# Lithium-doped crystals: distance to the site's neighbours, change in volume per atom and maximum gap near the Fermi level

Below are 11 lithium-doped crystals. For each one the table gives the distance to the site's neighbours, change in volume per atom and maximum gap near the Fermi level, as calculated with r2SCAN+D3(BJ) in the unnamed code.

```
crystal      crystal structure                                                                defect  mean distance to neighbours (Å)  change in volume (%)  max. gap near the Fermi level (eV)
Zn3N2                     Ia-3                                            Li-doped, cell of 40 atoms                             2.12                 -0.75                                 0.3
Mg3BiSb                   P3m1  Li-doped, −0.8% biaxial strain in the (0001) plane, cell of 30 atoms                             3.13                 -0.25                                 0.5
Sb2Te3                    R-3m                                            Li-doped, cell of 35 atoms                             3.02                 -1.96                                 0.5
CuInS2                   I-42d                                            Li-doped, cell of 32 atoms                             2.37                  0.68                                 0.6
GaSe                     P-6m2                                            Li-doped, cell of 32 atoms                             2.60                  0.63                                 0.6
BeCdHgSe3                 P3m1                                            Li-doped, cell of 24 atoms                             2.57                  2.97                                 0.8
S                       P3_221                                            Li-doped, cell of 27 atoms                             2.51                 -1.11                                 1.0
SiC                   wurtzite                                            Li-doped, cell of 72 atoms                             2.08                  0.66                                 1.6
Zn4BeTe2Se3               Imm2                                            Li-doped, cell of 30 atoms                             2.56                 -0.37                                 1.7
Na2O              antifluorite                                            Li-doped, cell of 48 atoms                             2.24                 -1.18                                 2.8
AlN                   wurtzite                                            Li-doped, cell of 72 atoms                             2.04                  0.46                                 4.2
```

No clear pattern connects change in volume per atom with distance to the site's neighbours across the table.